Listed below are 17 point defects in crystals that contain silver together with their change in volume per atom and distance to the site's neighbours. The values come from PET-OMat-S calculations performed in UPET 0.3.1.

| crystal | crystal structure | defect | change in volume (%) | mean distance to neighbours (Å) |
|---|---|---|---|---|
| CaAgPO4 | Cmcm | Cd-doped, cell of 28 atoms | 0.22 | 2.408 |
| CuAgS | Pnma | Se-doped, cell of 24 atoms | 0.97 | 2.496 |
| AlAgS2 | I-42d | O-doped, cell of 32 atoms | −1.04 | 2.528 |
| CrAgSe2 | R3m | S-doped, cell of 28 atoms | −1.25 | 2.548 |
| Al6CoAg3 | P3m1 | Cd-doped, cell of 30 atoms | 1.26 | 2.585 |
| Al4CoAg | R-3m | Zn-doped, cell of 24 atoms | 1.73 | 2.592 |
| CoCuAg | P3m1 | 25% Mn | 1.91 | 2.694 |
| Cu2AgSn | P-6m2 | In-doped, cell of 32 atoms | 0.05 | 2.719 |
| In4CuAg3Te8 | P-4 | Sb-doped, cell of 32 atoms | −0.23 | 2.740 |
| Al2CuAg | P4mm | Li-doped, cell of 32 atoms | −0.66 | 2.810 |
| LiAg3 | P6_3/mmc | 25% Cu | −1.27 | 2.864 |
| AgAu | R-3m | 12.5% Zn | −1.04 | 2.908 |
| Ag | fcc | 3.7% Pt | −0.74 | 2.913 |
| SrAgBiSe3 | P2_1/m | Sb-doped, cell of 24 atoms | −0.67 | 2.937 |
| AlAg6Sn | Pmm2 | Cd-doped, cell of 32 atoms | 0.84 | 2.993 |
| SmCu4Ag | F-43m | Pd-doped, cell of 24 atoms | −0.69 | 2.996 |
| AgInTe2 | I-42d | Pb-doped, cell of 32 atoms | 1.23 | 3.059 |

In this set of crystals, the change in volume per atom shows no clear dependence on the distance to the site's neighbours.